## Computed electron affinity and band gap: films with (11-20) faces

HSE06 calculations in VASP give the electron affinity and band gap shown below for 15 films with (11-20) faces. All crystal structures had been relaxed with PBE before these calculations.

```
crystal           crystal structure              film  electron affinity (eV)  band gap (eV)
Ga2SbAs(11-20)                 P3m1             6.3 Å                    4.30          1.125
CdHgS2(11-20)                   R3m             6.3 Å                    4.18          2.167
InAlN2(11-20)                  P3m1             5.0 Å                    4.09          1.716
GeTe(11-20)                     R3m             4.2 Å                    3.90          0.985
AlGaInAs3(11-20)               P3m1             8.3 Å                    3.71          1.813
AlP(11-20)                 wurtzite            15.5 Å                    3.54          2.643
SiGe3(11-20)                   P3m1  12.0 Å, H-capped                    3.31          1.507
ScCuS2(11-20)                  P3m1             7.5 Å                    3.21          2.556
SiGe5(11-20)                   P3m1   6.1 Å, H-capped                    3.13          1.973
SiGe(11-20)                wurtzite  11.9 Å, H-capped                    3.08          1.814
MgZnO2(11-20)                  P3m1             4.9 Å                    3.04          3.756
Zn2SeS(11-20)                   R3m             4.0 Å                    2.99          3.671
AlN(11-20)                 P6_3/mmc             9.9 Å                    2.34          3.084
Na3BrCl2(11-20)               P-6m2             8.0 Å                    2.06          5.415
Li2ICl(11-20)                  R-3m            10.0 Å                    1.90          4.553
```

With 5.415 eV, Na3BrCl2(11-20) tops the table in band gap. At the bottom is GeTe(11-20), with 0.985 eV. Broadly, a crystal with a larger band gap has a smaller electron affinity. This does not hold for CdHgS2(11-20) and SiGe3(11-20). Although CdHgS2(11-20) has the larger band gap (2.167 eV against 1.507 eV), its electron affinity of 4.18 eV is larger than the 3.31 eV of SiGe3(11-20). In a further exception, the band gap of AlP(11-20) is larger than that of SiGe(11-20), 2.643 eV against 1.814 eV, while its electron affinity is larger, 3.54 eV against 3.08 eV. Averaged over the 4 crystals that contain germanium, the band gap is 1.570 eV. For the rest it is 2.954 eV.